Listed here are 16 crystals that contain scandium together with their mean nearest-neighbour distance and band gap, each calculated with PBE in SIESTA.

| crystal | structure | mean nearest-neighbour distance (Å) | band gap (eV) |
|---|---|---|---|
| La3ScIn4 | I4mm | 3.2290 | 0.0 |
| ScPt3 | Cu3Au type | 2.8308 | 0.0 |
| YScIn2N4 | Pmmm | 2.3359 | 0.0 |
| BaLaScO4 | I4mm | 2.2111 | 3.0 |
| Sc6AlInN8 | Pm | 2.2164 | 0.6 |
| CuScO2 | P6_3/mmc | 1.9218 | 2.5 |
| ScSiGe | I-4m2 | 2.5780 | 0.0 |
| Sr2ScNbO6 | Amm2 | 2.1130 | 1.5 |
| Y3ScO6 | P3m1 | 2.2296 | 3.6 |
| LaScAlBiO6 | R3 | 2.0594 | 2.4 |
| ScTaSn2O6 | Fm-3m | 2.1814 | 1.9 |
| KScTi2O6 | P4/mmm | 2.0754 | 1.4 |
| YSc2Al2N5 | R-3m | 2.1940 | 0.5 |
| ScInN2 | C2/m | 2.2843 | 1.4 |
| ScTlTe2 | R-3m | 3.0979 | 0.2 |
| ScGaB2N4 | P-42m | 1.7481 | 2.4 |

A larger band gap generally goes together with a smaller mean nearest-neighbour distance in this table. Comparing Y3ScO6 with KScTi2O6 gives a counterexample. The band gap is larger for Y3ScO6 (3.6 eV against 1.4 eV), while the mean nearest-neighbour distance is larger (2.2296 Å against 2.0754 Å). Another exception concerns BaLaScO4 and Sr2ScNbO6. Of the two, BaLaScO4 has the larger band gap, 3.0 eV as opposed to 1.5 eV. Its mean nearest-neighbour distance, however, is larger than that of Sr2ScNbO6, at 2.2111 Å against 2.1130 Å. The mean nearest-neighbour distance ranges from 1.7481 Å for ScGaB2N4 to 3.2290 Å for La3ScIn4. It is known that PBE tends to give band gaps below the measured values.